## Calculated densities of states near the Fermi level for crystals that contain calcium

Calculated with PW91 in FLEUR: densities of states near the Fermi level of 11 crystals that contain calcium. The crystal structures were relaxed beforehand with PBE. Mean atomic masses come from the formulas, not from the calculations.

```
crystal,mean atomic mass (u),DOS within 0.2 eV of the Fermi level (states/eV per atom)
CaPt2 (cubic Laves),143,0.7
CaIr2 (cubic Laves),142,1.0
Ca2Hg2SbAs (P4mm),113,0.1
CaAlAgAs2 (Pmmm),65,0.3
Ca2CuBiO4 (P4/mmm),52,0.2
CaRuSeO2 (P4/mmm),50,0.6
CaLiAlAs2 (Pmmm),45,0.5
CaNbO3 (cubic perovskite),36,0.2
CaYAl8 (Cmmm),34,0.5
CaAlSi (P-6m2),32,0.4
CaAl2 (cubic Laves),31,0.5
```

CaIr2 has the highest density of states near the Fermi level in the table, 1.0 states/eV per atom. Ca2Hg2SbAs has the lowest, 0.1 states/eV per atom. Sorting by mean atomic mass does not bring out any clear order in density of states near the Fermi level.